Table of gap between filled and empty levels and maximum atomic spin moment for point defects in crystals that contain oxygen

For 8 point defects in crystals that contain oxygen, gap between filled and empty levels and maximum atomic spin moment were computed using r2SCAN in VASP 6.6.1, and the results are collected below. The crystal structures were relaxed beforehand with PBEsol.

```
crystal   crystal structure                                      defect  gap between filled and empty levels (eV)  max. spin moment of an atom (μB)
MoPO5                  P4/n          P-on-Mo antisite, cell of 28 atoms                                      1.18                               0.9
ScAlO3                  R32                  Ti-doped, cell of 40 atoms                                      0.99                               0.8
LaYO3                 P-3m1                                     16.7% N                                      0.44                               0.5
YVO4               I4_1/amd                  Ti-doped, cell of 36 atoms                                      0.13                               0.2
La3NbO7                Pnma                  Sr-doped, cell of 44 atoms                                      0.00                               0.1
Al3GaO6                  R3  Al vacancy (site 3 of 3), cell of 39 atoms                                      0.00                               0.4
GeO2                   Pbcn                  Al-doped, cell of 24 atoms                                      0.00                               0.1
LaYNb2O8                 C2                  Ti-doped, cell of 24 atoms                                      0.00                               0.2
```

Crystals with a larger gap between filled and empty levels mostly have a larger maximum atomic spin moment as well, though not in every case. Compare Ti-doped YVO4 with the Al vacancy in Al3GaO6. The gap between filled and empty levels of Ti-doped YVO4 is 0.13 eV, that of the Al vacancy in Al3GaO6 0.00 eV, and yet the maximum atomic spin moment of Ti-doped YVO4 (0.2 μB) is smaller than that of the Al vacancy in Al3GaO6 (0.4 μB).